Minimum direct gap, electron affinity and ionisation energy of films with (11-20) faces

This table holds calculated minimum direct gap, electron affinity and ionisation energy for 9 films with (11-20) faces. The method is SCAN, the program VASP. The crystal structures come from an earlier relaxation with PBEsol.

<table>
<tr><th>crystal</th><th>crystal structure</th><th>film</th><th>minimum direct gap (eV)</th><th>electron affinity (eV)</th><th>ionisation energy (eV)</th></tr>
<tr><td>Pb2SeS(11-20)</td><td>P3m1</td><td>10.1 Å</td><td>1.665</td><td>2.901</td><td>4.566</td></tr>
<tr><td>LiInAsCl(11-20)</td><td>R3m</td><td>8.4 Å</td><td>1.891</td><td>3.513</td><td>5.404</td></tr>
<tr><td>SnPbTeS(11-20)</td><td>R3m</td><td>8.6 Å</td><td>1.099</td><td>3.646</td><td>4.648</td></tr>
<tr><td>Sn2TeS(11-20)</td><td>R-3m</td><td>8.5 Å</td><td>0.864</td><td>3.834</td><td>4.620</td></tr>
<tr><td>NaSbTeSe(11-20)</td><td>R3m</td><td>6.3 Å</td><td>0.738</td><td>3.999</td><td>4.711</td></tr>
<tr><td>SnPbTeSe(11-20)</td><td>R3m</td><td>6.6 Å</td><td>0.630</td><td>4.096</td><td>4.537</td></tr>
<tr><td>AlGaIn2N4(11-20)</td><td>R3m</td><td>5.0 Å</td><td>0.751</td><td>4.471</td><td>5.222</td></tr>
<tr><td>GaInAs2(11-20)</td><td>R3m</td><td>6.2 Å</td><td>0.855</td><td>4.658</td><td>5.116</td></tr>
<tr><td>Al2SbAs(11-20)</td><td>R3m</td><td>6.3 Å</td><td>0.202</td><td>5.096</td><td>5.251</td></tr>
</table>

As a rule, where the minimum direct gap is larger, the electron affinity is smaller. GaInAs2(11-20) and NaSbTeSe(11-20) run against this: GaInAs2(11-20) has the larger minimum direct gap (0.855 eV against 0.738 eV), yet its electron affinity is larger (4.658 eV against 3.999 eV). The largest minimum direct gap in the table belongs to LiInAsCl(11-20), 1.891 eV, the smallest to Al2SbAs(11-20), 0.202 eV.